For 8 crystals of space group Pn-3m, we calculated the density, formation energy and lattice parameter a with PBEsol, using the unnamed code, and collect the results in the following table.

```
crystal   density (g/cm³)  formation energy (eV/atom)  a (Å)
Li2S                1.087                       -1.00  5.197
Ag2O                7.380                       -0.04  4.707
Zn3P2               4.838                        0.01  5.617
Pa2SO3              9.770                       -2.70  5.691
Cu3As2              6.724                        0.20  5.520
Pt2SiGe3           10.060                       -0.37  5.944
In2S                3.499                        0.47  6.286
Mg3P2               2.091                       -0.47  5.983
```

Of all entries, In2S shows the highest formation energy, at 0.47 eV/atom, while Pa2SO3 shows the lowest formation energy, at -2.70 eV/atom. In this table, the lattice parameter a and the formation energy show no clear relation to each other. For the 3 crystals that contain sulfur, the mean formation energy comes to -1.08 eV/atom. The other crystals give a mean of -0.13 eV/atom.